# A table of band gaps for crystals of space group I-4 that contain oxygen

Using G0W0@PBE in VASP, we calculated the band gaps of 7 crystals of space group I-4 that contain oxygen, and the results are listed below. Structure relaxation was done separately, with r2SCAN, ahead of the calculations reported here. Unlike the other columns, the mean atomic mass comes straight from the formula rather than from the calculations.

```
crystal    band gap (eV)  mean atomic mass (u)
AlPO4              9.059                 20.33
WMoPb2O8           4.489                 68.52
BaWMoPbO8          5.330                 62.69
BeTeO4             5.629                 33.43
BPO4              10.581                 17.63
BAsO4              7.679                 24.95
SiGeO4             7.990                 27.45
```

There is a general tendency for the band gap to be smaller in crystals whose mean atomic mass is higher. Exceptions exist. For SiGeO4, the mean atomic mass is 27.45 u and the band gap 7.990 eV, for BAsO4 they are 24.95 u and 7.679 eV, so the mean atomic mass of SiGeO4 is higher while its band gap is larger.